The following table brings together 8 crystals of space group Pmm2, with density of states near the Fermi level, density and mean nearest-neighbour distance for each, as calculated with PBEsol in the program CP2K.

\begin{tabular}{lrrr}
\hline
crystal & DOS within 0.2 eV of the Fermi level (states/eV per atom) & density (g/cm³) & mean nearest-neighbour distance (Å) \\
\hline
Au3Pd & 0.353 & 17.7 & 2.8084 \\
VWN2 & 0.453 & 11.8 & 2.1056 \\
TaCrCN & 0.198 & 11.3 & 2.0919 \\
ZrHfMo2N4 & 0.308 & 10.0 & 2.1967 \\
Cu5PdSn2 & 0.309 & 9.4 & 2.6296 \\
TiTaSiGe & 0.503 & 8.7 & 2.5897 \\
MnCoB4 & 0.265 & 5.7 & 1.8774 \\
AlB3Sb2N2 & 0.204 & 5.0 & 1.8639 \\
\hline
\end{tabular}

The mean nearest-neighbour distance spans a range from 1.8639 Å for AlB3Sb2N2 up to 2.8084 Å for Au3Pd. In most cases, the crystals with the higher density of states near the Fermi level are also the ones with the larger mean nearest-neighbour distance. The trend does not always hold. VWN2 has a higher density of states near the Fermi level than Cu5PdSn2 (0.453 states/eV per atom against 0.309 states/eV per atom), yet its mean nearest-neighbour distance is smaller: 2.1056 Å compared with 2.6296 Å.